## Screening of crystals of four elements by degree of spin polarisation near the Fermi level, net spin moment per atom and density of states near the Fermi level

Using VASP 6.6.1 with revPBE, we computed the degree of spin polarisation near the Fermi level, net spin moment per atom and density of states near the Fermi level for a set of 8 crystals of four elements, listed in the table that follows. We took structures that had already been relaxed with PBE. One column, the mean atomic mass, is simply worked out from the formula rather than calculated.

| crystal | degree of spin polarisation (%) | net moment per atom (μB) | mean atomic mass (u) | DOS within 0.2 eV of the Fermi level (states/eV per atom) |
|---|---|---|---|---|
| Ba2MnNiO6 (P4/mmm) | 1.81 | 0.4 | 48 | 1.0 |
| Fe2NiRuB2 (Fmm2) | 29.24 | 0.8 | 49 | 0.8 |
| FeMoSbP (Pm) | 17.44 | 0.3 | 76 | 0.8 |
| FeCuTeO (P3m1) | 61.08 | 1.0 | 66 | 0.7 |
| Fe2NiPtB2 (Fmm2) | 31.77 | 0.8 | 65 | 0.7 |
| FeCuSeO (P3m1) | 51.90 | 1.1 | 54 | 0.6 |
| Cr2FeSe2S2 (C2/m) | 83.84 | 0.3 | 55 | 0.5 |
| Ba2LaIrO6 (R-3) | 92.95 | 0.2 | 70 | 0.4 |

On the whole, the degree of spin polarisation near the Fermi level and the density of states near the Fermi level run against each other: where the degree of spin polarisation near the Fermi level is higher, the density of states near the Fermi level tends to be lower. Not every crystal fits, though. FeCuTeO has a degree of spin polarisation near the Fermi level of 61.08 % against 51.90 % for FeCuSeO, but its density of states near the Fermi level, at 0.7 states/eV per atom, is higher than the 0.6 states/eV per atom of FeCuSeO. Ba2LaIrO6 stands out with the highest degree of spin polarisation near the Fermi level in the table (92.95 %), and Ba2MnNiO6 has the lowest degree of spin polarisation near the Fermi level (1.81 %). The 3 crystals that contain nickel have a mean degree of spin polarisation near the Fermi level of 20.94 %, compared with 61.44 % for the rest.